# Computed band gaps of selected crystals that contain sulfur

For 9 crystals that contain sulfur, the band gaps given here were calculated with LDA, using FLEUR. Before these calculations, the structures were relaxed with r2SCAN. The mean atomic mass is taken from the formula of each crystal, not from the calculations.

| crystal | structure | band gap (eV) | mean atomic mass (u) |
|---|---|---|---|
| KLuS2 | R-3m | 2.087 | 70 |
| SrS2 | I4/mmm | 1.405 | 51 |
| AlCuS2 | Pmn2_1 | 0.346 | 39 |
| PbS | rock salt | 0.300 | 120 |
| Cd3TeSeS | Imm2 | 0.247 | 96 |
| VWCS | R3m | 0.000 | 70 |
| La4SeS3 | Pm-3m | 0.000 | 91 |
| ZrS | rock salt | 0.000 | 62 |
| ZnCuAgSnS4 | I-4 | 0.000 | 60 |

No clear connection between the band gap and the mean atomic mass can be seen among these crystals.